Computed change in volume per atom and substitution energy for point defects in crystals that contain hafnium

For 8 point defects in crystals that contain hafnium I computed the change in volume per atom and substitution energy with MACE-MPA-0. The calculations were carried out in MACE 0.3.16, and the table summarizes the results.

| crystal | crystal structure | defect | change in volume (%) | substitution energy (eV) |
|---|---|---|---|---|
| ZrHfO4 | Pc | Y-doped, cell of 24 atoms | 2.56 | 1.4 |
| HfNi2Si2 | I4/mmm | Pt-doped, cell of 25 atoms | 1.69 | -0.1 |
| HfC | rock salt | B-doped, cell of 32 atoms | 0.92 | 1.6 |
| ZrHfSi2 | P2_1/m | Ga-doped, cell of 32 atoms | 0.43 | 0.5 |
| Hf2S | P6_3/mmc | P-doped, cell of 24 atoms | 0.27 | 0.7 |
| HfTi2CN2 | P-3m1 | Mo-doped, cell of 24 atoms | 0.23 | 2.0 |
| HfTa2C3 | I4/mmm | O-doped, cell of 30 atoms | 0.04 | -2.8 |
| Ba3Zr2HfO9 | P-3m1 | In-doped, cell of 30 atoms | -0.57 | 4.9 |

I see no systematic connection between the change in volume per atom and the substitution energy in these data. Of the crystals in the table, Y-doped ZrHfO4 has the largest change in volume per atom, 2.56 %, and In-doped Ba3Zr2HfO9 has the smallest, -0.57 %.

All defects are neutral, and their energies refer to atoms exchanged with the pure elements.